Crystals of space group Pbam: volume per atom and density

The unnamed code was used to calculate volume per atom and density at the PBE level for 7 crystals of space group Pbam, and the table reports the values obtained. Unlike the other quantities, the mean atomic mass requires no calculation of the crystal. It is fixed by the formula.

```
crystal   volume per atom (Å³)  density (g/cm³)  mean atomic mass (u)
Al2Pt                     16.8              8.2                    83
SiBi2Te5                  32.7              6.9                   136
CdSb2O4                   17.5              5.7                    60
TaF4                      17.4              4.9                    51
SiC                       10.5              3.2                    20
SiO2                      14.3              2.3                    20
BeS                       14.8              2.3                    21
```

Of all entries, SiBi2Te5 has the largest volume per atom, 32.7 Å³, and SiC the smallest, 10.5 Å³. In general, where the mean atomic mass is higher, the volume per atom is larger too. The tendency does not hold for Al2Pt compared with CdSb2O4. Although the mean atomic mass of Al2Pt is higher (83 u against 60 u), its volume per atom, 16.8 Å³, is smaller than the 17.5 Å³ of CdSb2O4.